Computed work function and density of states near the Fermi level of films with (001) faces

For 15 films with (001) faces, the work function and density of states near the Fermi level were calculated with PBEsol in Quantum ESPRESSO and collected in the table below. Relaxed structures were taken from prior PBE calculations.

| crystal | crystal structure | film | work function (eV) | DOS within 0.2 eV of the Fermi level (states/eV per atom) |
|---|---|---|---|---|
| ZrN(001) | rock salt | 13.8 Å | 2.4 | 0.304 |
| HfN(001) | rock salt | 13.6 Å | 2.5 | 0.272 |
| ZrTi4N5(001) | I4/m | 6.5 Å | 2.9 | 0.456 |
| Mg3Ru2(001) | P4_132 | 7.0 Å | 3.9 | 0.530 |
| Mo(001) | bcc | 6.3 Å | 3.9 | 1.327 |
| In(001) | – | 14 Å, In at the surface | 3.9 | 0.485 |
| AlNi4Si3(001) | – | 11 Å, Al at the surface | 4.0 | 0.359 |
| VB(001) | – | 9 Å, V at the surface | 4.1 | 0.464 |
| Al2CuAg2(001) | – | 9 Å, Ag at the surface | 4.3 | 0.313 |
| GaAu(001) | Pnma | 12.9 Å | 4.4 | 0.336 |
| TaSi2(001) | Fddd | 13.0 Å | 4.4 | 0.612 |
| PdSi(001) | P2_13 | 7.3 Å | 4.6 | 0.325 |
| HfNi4As2(001) | – | 8 Å, Ni at the surface | 4.7 | 0.830 |
| Al2CuAgPt(001) | – | 9 Å, Pt at the surface | 4.7 | 0.410 |
| In2Au(001) | – | 14 Å, Au at the surface | 4.8 | 0.353 |

Of all entries, Mo(001) had the highest density of states near the Fermi level, at 1.327 states/eV per atom, and HfN(001) the lowest, at 0.272 states/eV per atom. In this set, the density of states near the Fermi level did not follow the work function in any clear way.